We compute the lattice parameter a and density of 7 crystals of space group P4_2/mnm with LAK, using VASP 6.6.1, and collect the results in the table. The mean atomic mass does not come from the calculations but follows from the formula.

```
crystal  mean atomic mass (u)  a (Å)  density (g/cm³)
Ir                        192   4.68            21.46
PbBr2                     122   7.19             5.05
PbCl2                      93   6.80             4.43
BiO2                       80   5.15             8.41
ZnBi2O6                    64   4.90             8.09
SnO2                       50   4.78             6.82
MgO                        20   5.51             2.70
```

- At 7.19 Å, the lattice parameter a of PbBr2 exceeds that of every other crystal here, and at 4.68 Å, the lattice parameter a of Ir falls below all the rest.
- Where the density is higher, the lattice parameter a is usually smaller.
- An exception is PbBr2, whose density of 5.05 g/cm³ is higher than that of MgO (2.70 g/cm³), while its lattice parameter a, 7.19 Å, is larger than that of MgO, 5.51 Å.
- For the 4 crystals that contain oxygen, the mean lattice parameter a is 5.08 Å, while the remaining crystals average 6.22 Å.